### Crystals that contain barium, with minimum direct gaps

Listed: minimum direct gaps of 10 crystals that contain barium, computed with GLLB-SC in GPAW. Prior to these calculations, all structures had been relaxed with LDA. The mean atomic mass is not a calculated result. It follows from the formula.

<table>
<tr><th>crystal</th><th>minimum direct gap (eV)</th><th>mean atomic mass (u)</th></tr>
<tr><td>BaCO3 (Pnma)</td><td>8.0</td><td>39.47</td></tr>
<tr><td>BaTiO3 (P4mm)</td><td>4.0</td><td>46.64</td></tr>
<tr><td>BaCaHfTiO6 (I-4)</td><td>5.2</td><td>49.98</td></tr>
<tr><td>Ba2ZrTiO6 (Amm2)</td><td>5.2</td><td>50.97</td></tr>
<tr><td>Ba2SnO4 (I4/mmm)</td><td>6.0</td><td>65.34</td></tr>
<tr><td>BaCdPF (P4/nmm)</td><td>2.0</td><td>74.93</td></tr>
<tr><td>BaS (rock salt)</td><td>4.4</td><td>84.70</td></tr>
<tr><td>Ba2PCl (R-3m)</td><td>2.6</td><td>85.27</td></tr>
<tr><td>BaMg2Bi2 (P-3m1)</td><td>1.7</td><td>120.78</td></tr>
<tr><td>BaCa2Bi2 (P-3m1)</td><td>2.5</td><td>127.09</td></tr>
</table>

At 8.0 eV, the minimum direct gap of BaCO3 is the largest in the table. The smallest is that of BaMg2Bi2, at 1.7 eV. A higher mean atomic mass mostly goes with a smaller minimum direct gap here. The trend is not followed by Ba2SnO4 and BaTiO3. The mean atomic mass of Ba2SnO4 is higher (65.34 u, against 46.64 u for BaTiO3), while the minimum direct gap of Ba2SnO4, at 6.0 eV, is larger than the 4.0 eV of BaTiO3. A further exception is found for Ba2PCl and BaCdPF: Ba2PCl has the higher mean atomic mass (85.27 u against 74.93 u), yet its minimum direct gap is larger than that of BaCdPF (2.6 eV against 2.0 eV).